We start from a table of 6 films with (100) faces that contain sulfur. For each one it gives the mean nearest-neighbour distance and work function, as calculated with PBE in SIESTA.

<table>
<tr><th>crystal</th><th>crystal structure</th><th>film</th><th>mean nearest-neighbour distance (Å)</th><th>work function (eV)</th></tr>
<tr><td>V2SO3(100)</td><td>–</td><td>9 Å, S at the surface</td><td>1.9221</td><td>5.9</td></tr>
<tr><td>Ru5S2O8(100)</td><td>–</td><td>11 Å, S at the surface</td><td>1.9882</td><td>5.4</td></tr>
<tr><td>Ir5S2O8(100)</td><td>–</td><td>11 Å, S at the surface</td><td>2.0100</td><td>5.4</td></tr>
<tr><td>Pd3Pt3Te2S4(100)</td><td>–</td><td>9 Å, Te at the surface</td><td>2.3792</td><td>4.8</td></tr>
<tr><td>Pb2SeS(100)</td><td>Pmmn</td><td>6.5 Å</td><td>2.9553</td><td>4.2</td></tr>
<tr><td>Rb2PtS2(100)</td><td>Immm</td><td>5.5 Å</td><td>2.6965</td><td>2.9</td></tr>
</table>

The mean nearest-neighbour distance ranges from 1.9221 Å for V2SO3(100) up to 2.9553 Å for Pb2SeS(100). On the whole, the work function decreases as the mean nearest-neighbour distance increases. Not every pair follows this. Although Pb2SeS(100) has a larger mean nearest-neighbour distance than Rb2PtS2(100) (2.9553 Å against 2.6965 Å), its work function is larger (4.2 eV against 2.9 eV).